**The mean nearest-neighbour distance, density of states near the Fermi level, work function and surface energy of films with (110) faces**

This table gives calculated values of the mean nearest-neighbour distance, density of states near the Fermi level, work function and surface energy for 8 films with (110) faces. The calculations were carried out with PBE in GPAW 26.7.0.

\begin{tabular}{lrrrrrr}
\hline
crystal & crystal structure & film & mean nearest-neighbour distance (Å) & DOS within 0.2 eV of the Fermi level (states/eV per atom) & work function (eV) & surface energy (J/m²) \\
\hline
In(110) & bcc & 21.5 Å & 3.26 & 0.45 & 3.8 & 0.3 \\
InP(110) & rock salt & 3.9 Å & 2.55 & 0.28 & 4.7 & 0.4 \\
MnAlNiPd(110) & P4mm & 6.3 Å & 2.49 & 0.47 & 4.6 & 1.4 \\
MnGa(110) & P4/mmm & 13.4 Å & 2.63 & 0.62 & 4.6 & 1.4 \\
MoGe2(110) & I4/mmm & 7.1 Å & 2.61 & 0.77 & 4.3 & 1.6 \\
Al2CoNi(110) & P4/mmm & 4.1 Å & 2.48 & 0.81 & 4.8 & 1.9 \\
MoB4(110) & Immm & 5.1 Å & 1.81 & 0.40 & 4.9 & 2.0 \\
TiRu(110) & CsCl type & 4.4 Å & 2.53 & 0.77 & 4.4 & 2.3 \\
\hline
\end{tabular}

As a rule, though not without exceptions, the crystals whose work function is larger are those whose mean nearest-neighbour distance is smaller. Not every pair follows this rule. With 4.7 eV against 4.6 eV, InP(110) has a larger work function than MnAlNiPd(110), but its mean nearest-neighbour distance is larger: 2.55 Å compared with 2.49 Å. Of all the entries, MoB4(110) shows the smallest mean nearest-neighbour distance and In(110) the largest, with values of 1.81 Å and 3.26 Å respectively.